Calculations with LDA in FLEUR gave the minimum direct gaps shown here. The set covers 11 crystals with the wurtzite structure. The crystal structures were relaxed beforehand with PBEsol. Mean atomic mass comes from the formula, not from the calculations.

```
crystal  minimum direct gap (eV)  mean atomic mass (u)
AgI                        1.076                   117
CdSe                       0.373                    96
SnS                        0.643                    75
AlSb                       0.930                    74
ZnSe                       1.129                    72
SnC                        1.002                    65
MgSe                       2.399                    52
GaP                        1.216                    50
LiBr                       4.632                    43
AlN                        4.136                    20
BN                         8.172                    12
```

- A higher mean atomic mass usually goes with a smaller minimum direct gap in this table.
- Compare AgI and SnS. AgI has the higher mean atomic mass, 117 u against 75 u. Its minimum direct gap, 1.076 eV, is still larger than the 0.643 eV of SnS.
- The minimum direct gap spans from 0.373 eV for CdSe to 8.172 eV for BN.